**Calculated density and volume per atom for crystals that contain tin**

Listed below are the density and volume per atom of 14 crystals that contain tin. The values were calculated with ABINIT 10.8.3 at the LDA level. The values of the mean atomic mass are derived from the composition alone and are not results of the calculations.

| crystal | mean atomic mass (u) | density (g/cm³) | volume per atom (Å³) |
|---|---|---|---|
| SnTe (rock salt) | 123.16 | 6.8 | 30.3 |
| SnTe (zinc blende) | 123.16 | 4.8 | 42.9 |
| CsSnI3 (cubic perovskite) | 126.46 | 4.7 | 44.3 |
| SnO2 (R-3m) | 50.24 | 6.9 | 12.1 |
| SnO (P4/nmm) | 67.35 | 6.8 | 16.4 |
| SnSeS (P3m1) | 76.58 | 5.5 | 23.1 |
| SnSe (rock salt) | 98.84 | 6.5 | 25.4 |
| SnO (Pmn2_1) | 67.35 | 6.4 | 17.4 |
| SnS2 (P6_3mc) | 60.94 | 4.6 | 21.8 |
| SnO2 (I4_1/amd) | 50.24 | 6.3 | 13.3 |
| YSn3 (Cu3Au type) | 111.26 | 7.6 | 24.2 |
| SnO2 (rutile) | 50.24 | 7.1 | 11.8 |
| ZrSnTe (P4/nmm) | 112.51 | 8.1 | 23.2 |
| SnS (Pnma) | 75.38 | 5.5 | 22.6 |

A broad positive correlation between volume per atom and mean atomic mass is observed, with a larger volume per atom mostly going together with a higher mean atomic mass. One counterexample is found in SnSe, whose volume per atom is larger than that of ZrSnTe (25.4 Å³ against 23.2 Å³) while its mean atomic mass is lower (98.84 u against 112.51 u).